# Computed minimum direct gaps for a set of crystals of space group Pbam

The following table reports calculated minimum direct gaps for 13 crystals of space group Pbam, obtained with HSE06@PBE in GPAW. The geometries underlying these results were relaxed with r2SCAN in a preceding step. The mean atomic mass listed in the table is not a calculated quantity but follows directly from the chemical formula.

```
crystal    minimum direct gap (eV)  mean atomic mass (u)
Ca5Ga2As6                    0.731                  60.7
Nb2Pd3Se8                    1.198                  87.4
Sr2PbO4                      2.818                  63.8
Ba2PbO4                      2.828                  78.0
Ca2PbO4                      2.992                  50.2
Zn2SnO4                      3.068                  44.8
PbZrO3                       3.839                  69.3
Ca2SnO4                      4.524                  37.6
Nb2O5                        4.527                  38.0
Ca2GeO4                      4.664                  31.0
Ta2O5                        4.864                  63.1
Ca2HfO4                      5.647                  46.1
Mg2SiO4                      6.584                  20.1
```

In general, the mean atomic mass decreases as the minimum direct gap increases, so that a larger minimum direct gap mostly goes with a lower mean atomic mass. Comparing Ta2O5 and Zn2SnO4 shows a deviation from this behaviour, since Ta2O5 combines a larger minimum direct gap (4.864 eV against 3.068 eV) with a mean atomic mass that is higher (63.1 u against 44.8 u). Another deviation is found when Ba2PbO4 is compared with Ca5Ga2As6. The larger minimum direct gap belongs to Ba2PbO4 (2.828 eV, compared with 0.731 eV for Ca5Ga2As6), but the mean atomic mass of Ba2PbO4, 78.0 u, is higher than that of Ca5Ga2As6, 60.7 u. Along the series Ca2GeO4 4.664 eV, Ca2SnO4 4.524 eV, Ca2PbO4 2.992 eV, in which a single element is replaced by the next member down its group, the minimum direct gap decreases at every step.